Computed values of the volume per atom and density are given for 13 crystals that contain cerium. We used PET-OMat-S within UPET 0.3.1. The calculations do not produce the mean atomic mass. We obtain it from the formula of each crystal.

| crystal | volume per atom (Å³) | density (g/cm³) | mean atomic mass (u) |
|---|---|---|---|
| CeB6 (Pm-3m) | 10.0 | 4.9 | 29.3 |
| Ce3ZrO8 (C2/m) | 13.0 | 6.8 | 53.3 |
| Ce3ZrO8 (C2/c) | 13.3 | 6.7 | 53.3 |
| CeSnO4 (R-3m) | 12.6 | 7.1 | 53.8 |
| Ce3HfO8 (P4/mmm) | 12.9 | 7.8 | 60.6 |
| Ce2NiSi3 (P-6m2) | 19.2 | 6.1 | 70.5 |
| CeBiS2O (P4/nmm) | 22.2 | 6.4 | 85.8 |
| CeZnCu (Imm2) | 19.4 | 7.7 | 89.7 |
| CeNiAs (P6_3/mmc) | 19.2 | 7.9 | 91.2 |
| Ce2BiO2 (I4/mmm) | 21.3 | 8.1 | 104.2 |
| CeNiSn (Pnma) | 21.4 | 8.2 | 105.8 |
| CeCuSb2 (P4/nmm) | 23.7 | 7.8 | 111.8 |
| LaCeOs4 (F-43m) | 19.0 | 15.2 | 173.3 |

In most cases, the crystals with a higher mean atomic mass also have a larger volume per atom. The trend does not hold for LaCeOs4 and CeBiS2O. LaCeOs4 has a mean atomic mass of 173.3 u, which is higher than the 85.8 u of CeBiS2O. Its volume per atom of 19.0 Å³ is still smaller than the 22.2 Å³ of CeBiS2O. CeCuSb2 has the largest volume per atom in the table, at 23.7 Å³. CeB6 has the smallest, at 10.0 Å³.